# Table of computed distance to the site's neighbours and change in volume per atom for point defects in crystals that contain oxygen

Listed below are 6 point defects in crystals that contain oxygen together with their distance to the site's neighbours and change in volume per atom. These quantities were computed with PBE+D3(BJ), and the calculations were run in VASP 6.6.1.

| crystal | crystal structure | defect | mean distance to neighbours (Å) | change in volume (%) |
|---|---|---|---|---|
| HfSnO4 | P-3m1 | Cl-doped, cell of 24 atoms | 2.68 | 10.041 |
| CuSnO2 | P4mm | Cd-doped, cell of 32 atoms | 2.32 | 3.524 |
| LiInO2 | P4/nmm | 12.5% Mn, +1.5% biaxial strain in the (001) plane | 1.96 | 1.668 |
| CuH2SO5 | P-1 | 10% N | 1.56 | -0.470 |
| SnP2O6 | R3 | 25% Si | 1.61 | -1.270 |
| CrO3 | Ama2 | 16.7% N | 1.62 | -1.636 |

A larger change in volume per atom is, for the most part, accompanied by a larger distance to the site's neighbours. CuH2SO5 with 10% N and CrO3 with 16.7% N do not follow the tendency. The change in volume per atom is -0.470 % for CuH2SO5 with 10% N and -1.636 % for CrO3 with 16.7% N, so larger for CuH2SO5 with 10% N, while the distance to the site's neighbours of CuH2SO5 with 10% N (1.56 Å) is smaller than that of CrO3 with 16.7% N (1.62 Å). The values of the change in volume per atom span the interval between -1.636 %, found for CrO3 with 16.7% N, and 10.041 %, found for Cl-doped HfSnO4.